The table below lists the density and volume per atom of 11 elemental crystals. All values were calculated with BLYP+D3(BJ) in VASP.

| crystal | density (g/cm³) | volume per atom (Å³) |
|---|---|---|
| Rh (hcp) | 12.2 | 14.0 |
| Os (hcp) | 22.0 | 14.3 |
| Os (fcc) | 21.9 | 14.4 |
| Ir (fcc) | 22.0 | 14.5 |
| Nb (fcc) | 8.7 | 17.7 |
| Ge (I4_1/amd) | 6.3 | 19.2 |
| Hf (hcp) | 13.9 | 21.3 |
| Sb (fcc) | 7.5 | 27.0 |
| Sn (Immm) | 7.1 | 27.7 |
| I (Cmce) | 5.3 | 39.4 |
| Rb (fcc) | 1.7 | 83.2 |

The largest volume per atom in the table was found for Rb, at 83.2 Å³, while the smallest volume per atom was that of Rh, at 14.0 Å³. When the crystals were compared, those with a larger volume per atom mostly had a lower density. This did not hold for Ir and Rh. The volume per atom of Ir was larger, 14.5 Å³ against 14.0 Å³, yet its density was higher, 22.0 g/cm³ against 12.2 g/cm³. The mean atomic mass explained why Ir was denser than Rh despite taking up more volume per atom: it was 192 u for Ir against 103 u for Rh. A second departure from the tendency appeared for Hf against Nb. The larger volume per atom belonged to Hf (21.3 Å³, compared with 17.7 Å³ for Nb), but the density we calculated for Hf (13.9 g/cm³) is higher than that for Nb (8.7 g/cm³). The atoms of Hf were heavier on average than those of Nb (178 u against 93 u), which made Hf denser even though it had more volume per atom.